## How point defects in crystals that contain tungsten differ in distance to the site's neighbours and change in volume per atom

None of the values below were measured. The distance to the site's neighbours and change in volume per atom of these 16 point defects in crystals that contain tungsten were calculated with SevenNet-0 in SevenNet.

```
crystal      crystal structure                                                            defect  mean distance to neighbours (Å)  change in volume (%)
Ti2WMoSi4                 Pmm2                                                          12.5% Sb                            2.939                  4.25
Fe2W                  P6_3/mmc                                                          8.33% Hf                            2.827                  1.32
Ta2NbAl12W                Pmmm                                        Zn-doped, cell of 32 atoms                            2.827                  0.02
WMo                       Pmmm                                                          12.5% Zr                            2.824                  1.91
Ta2W2Si5Ge3                 Pm                                                            20% Al                            2.738                  1.15
Al5CuWMo                P4/mmm                                        Co-doped, cell of 32 atoms                            2.699                 -0.45
W3Mo                      Cmmm                                                          11.1% Cr                            2.695                 -0.63
HfTiW2Si4                   Pm                                        As-doped, cell of 32 atoms                            2.682                  0.66
W2MoSi6                   Immm                                                          8.33% Ge                            2.664                  0.99
TaCo6W                   P-6m2                                                          16.7% Pt                            2.626                  6.73
NbWCN                     Pmm2                                                            25% Bi                            2.471                  5.50
CoWSi4                  P4/mmm                                        Ni-doped, cell of 24 atoms                            2.373                  0.19
Hf4WC5                    R-3m                                        Zr-doped, cell of 30 atoms                            2.340                  0.72
RuWO4                     Cmmm  F-doped, −2% biaxial strain in the (010) plane, cell of 24 atoms                            2.123                  0.01
Ti3WO8                    Cmmm                                         N-doped, cell of 24 atoms                            1.946                  0.20
Ir3WO8                     R-3                                                           6.25% N                            1.911                  0.13
```

In this table, change in volume per atom and distance to the site's neighbours show no clear relation to each other. Among the 3 crystals that contain oxygen, the mean distance to the site's neighbours is 1.993 Å. For all the others it is 2.670 Å.